**Computed electron affinity, ionisation energy and minimum direct gap, films with (11-20) faces**

The table gives electron affinity, ionisation energy and minimum direct gap for 7 films with (11-20) faces, calculated with LDA in GPAW 26.7.0. Relaxation of the structures was done first, with HSE06.

| crystal | crystal structure | film | electron affinity (eV) | ionisation energy (eV) | minimum direct gap (eV) |
|---|---|---|---|---|---|
| ZnAlSbTe(11-20) | R3m | 6.5 Å | 4.59 | 5.3 | 0.7 |
| RbGaSbH(11-20) | P3m1 | 10.9 Å | 2.78 | 4.2 | 1.6 |
| Zn2BeTeSe2(11-20) | P3m1 | 9.9 Å | 4.03 | 5.8 | 1.7 |
| SrGeTeO6(11-20) | P312 | 10.2 Å | 5.25 | 7.1 | 1.8 |
| AlBPN(11-20) | P3m1 | 6.3 Å | 3.59 | 5.5 | 1.9 |
| ZnAlPS(11-20) | R3m | 17.2 Å | 4.10 | 5.9 | 2.1 |
| MgS(11-20) | wurtzite | 6.0 Å | 3.39 | 6.4 | 3.0 |

The tendency is for the ionisation energy to be higher in crystals whose minimum direct gap is larger. ZnAlPS(11-20) and SrGeTeO6(11-20) are an exception. The minimum direct gap of ZnAlPS(11-20), 2.1 eV, exceeds that of SrGeTeO6(11-20), 1.8 eV, yet the ionisation energy of ZnAlPS(11-20) is lower: 5.9 eV against 7.1 eV. Mean minimum direct gap: 1.4 eV for the 3 crystals that contain tellurium, 2.1 eV for the rest. MgS(11-20) has the largest minimum direct gap in the table, at 3.0 eV, and ZnAlSbTe(11-20) the smallest, at 0.7 eV.